### Results for crystals of four elements: density of states near the Fermi level and net spin moment per atom

Calculated density of states near the Fermi level and net spin moment per atom for 9 crystals of four elements are given in the table. The calculations used r2SCAN as implemented in the unnamed plane-wave code. Before these calculations, the structures were relaxed with a different method, PBE+D3(BJ).

```
crystal            DOS within 0.2 eV of the Fermi level (states/eV per atom)  net moment per atom (μB)
Re2TeSe2S (P3m1)                                                        0.58                     0.078
ScVTe2Se2 (P-6m2)                                                       0.53                     0.234
ScCuAsCl (R3m)                                                          0.46                     0.155
LaVTe2Se2 (P-6m2)                                                       0.44                     0.335
V2TeSe2S (P3m1)                                                         0.28                     0.323
NbVSnS6 (Cm)                                                            0.28                     0.192
VMoTeS3 (P3m1)                                                          0.27                     0.150
VWTeS3 (P3m1)                                                           0.27                     0.150
VWSeS3 (P3m1)                                                           0.10                     0.157
```

I see no clear relation between the density of states near the Fermi level and the net spin moment per atom in this table. The largest net spin moment per atom in the table belongs to LaVTe2Se2 (0.335 μB), and the smallest to Re2TeSe2S (0.078 μB). Calculations of this kind do not establish whether all of these crystals can actually be made, and some of them exist only on paper.